Volume per atom and formation energy of crystals of space group Cm

This table covers 9 crystals of space group Cm. Its columns give the volume per atom and formation energy, computed with r2SCAN using the unnamed plane-wave code.

| crystal | volume per atom (Å³) | formation energy (eV/atom) |
|---|---|---|
| SiSn11 | 33.9 | 0.0441 |
| Cu2GeTe3 | 27.0 | −0.0715 |
| InCoAgSe3 | 25.7 | −0.4363 |
| Zn4Cd2TeSe2S3 | 23.9 | −0.7742 |
| TaNb2Sb3 | 21.2 | −0.1489 |
| Co3Ni3Sn4Te2S2 | 17.3 | −0.1173 |
| ZrTi2NbSi8 | 15.0 | −0.5315 |
| Zr3W3C5 | 12.5 | −0.5506 |
| Hf2Ti3NbN6 | 10.5 | −1.7868 |

- In the table, SiSn11 has the largest volume per atom. That value is 33.9 Å³. At the other end sits Hf2Ti3NbN6, with 10.5 Å³.
- Now compare the formation energy with the volume per atom. Crystals whose formation energy is higher mostly have a larger volume per atom too. This is a tendency, not a strict rule.
- Not every pair follows this. For Co3Ni3Sn4Te2S2, the formation energy is −0.1173 eV/atom, above the −0.4363 eV/atom of InCoAgSe3. But the volume per atom of Co3Ni3Sn4Te2S2 is 17.3 Å³, which is smaller than the 25.7 Å³ of InCoAgSe3.
- Now split the table. 3 crystals contain niobium. Their mean volume per atom is 15.6 Å³. The others average 23.4 Å³.